A table of distance to the site's neighbours and substitution energy for point defects in crystals that contain gallium

All the values in the table below come from calculations, not measurements: PBEsol in the unnamed plane-wave code was used to work out the distance to the site's neighbours and substitution energy of 9 point defects in crystals that contain gallium.

\begin{tabular}{lrrrr}
\hline
crystal & crystal structure & defect & mean distance to neighbours (Å) & substitution energy (eV) \\
\hline
NbGaO4 & C2/m & S-doped, cell of 36 atoms & 2.26 & 4.0 \\
GaAgO2 & R-3m & Pb-doped, cell of 52 atoms & 2.21 & 3.9 \\
MgGaInO4 & R3m & Cd-doped, cell of 28 atoms & 2.26 & 3.0 \\
Al4Ga4As5P3 & Pm & Sn-doped, cell of 32 atoms & 2.59 & 1.3 \\
ZnGa2S4 & – & Cu-doped, sheet, cell of 28 atoms & 2.41 & 1.2 \\
AlGa2In2As5 & R3m & Hg-doped, cell of 30 atoms & 2.58 & 1.0 \\
Ga3SbAs2 & P3m1 & Sn-doped, cell of 24 atoms & 2.59 & 0.5 \\
ZnGaAu & P-62m & Cu-doped, cell of 27 atoms & 2.57 & 0.2 \\
GaTe & rock salt & Sn-doped, cell of 54 atoms & 3.01 & 0.2 \\
\hline
\end{tabular}

The distance to the site's neighbours and the substitution energy tend to move in opposite directions in this table, although not without exception. Not every pair follows this. The substitution energy of Sn-doped Al4Ga4As5P3 (1.3 eV) is higher than that of Cu-doped ZnGaAu (0.2 eV), even though Sn-doped Al4Ga4As5P3 has a larger distance to the site's neighbours, 2.59 Å against 2.57 Å. If we pick out the 3 crystals that contain oxygen, their average distance to the site's neighbours is 2.24 Å. For the others, it is 2.62 Å. The distance to the site's neighbours ranges from 2.21 Å for Pb-doped GaAgO2 up to 3.01 Å for Sn-doped GaTe.